**Calculated elastic constant C12, estimated Vickers hardness and formation energy for crystals that contain indium**

This covers 10 crystals that contain indium. For each one the table gives elastic constant C12, estimated Vickers hardness and formation energy, calculated with PET-OMat-S+D3(BJ) in UPET.

```
crystal               C12 (GPa)  estimated Vickers hardness (GPa)  formation energy (eV/atom)
AlGa4InN6 (R3)              113                              15.1                     -0.6571
AlGa2In3P6 (P3m1)            51                               5.6                     -0.2870
GaIn2As2P (I-4m2)            28                               4.3                     -0.2013
In2AsP (R3m)                 40                               4.2                     -0.1690
InAs (zinc blende)           43                               3.9                     -0.1662
In3As2P (P6_3mc)             42                               4.0                     -0.1632
Ga4In4Sb4AsP3 (P3m1)         40                               4.1                     -0.1380
In8As7P (R3)                 39                               3.8                     -0.0930
In2SbAs (P3m1)               33                               2.7                     -0.0782
AlGa4InSb6 (R3)              35                               3.8                     -0.0616
```

Estimated Vickers hardness and formation energy tend to go opposite ways. Where the estimated Vickers hardness is higher, the formation energy is usually lower. Ga4In4Sb4AsP3 and InAs go against this. Ga4In4Sb4AsP3 has the higher estimated Vickers hardness of the two (4.1 GPa against 3.9 GPa), but its formation energy is higher: -0.1380 eV/atom against -0.1662 eV/atom.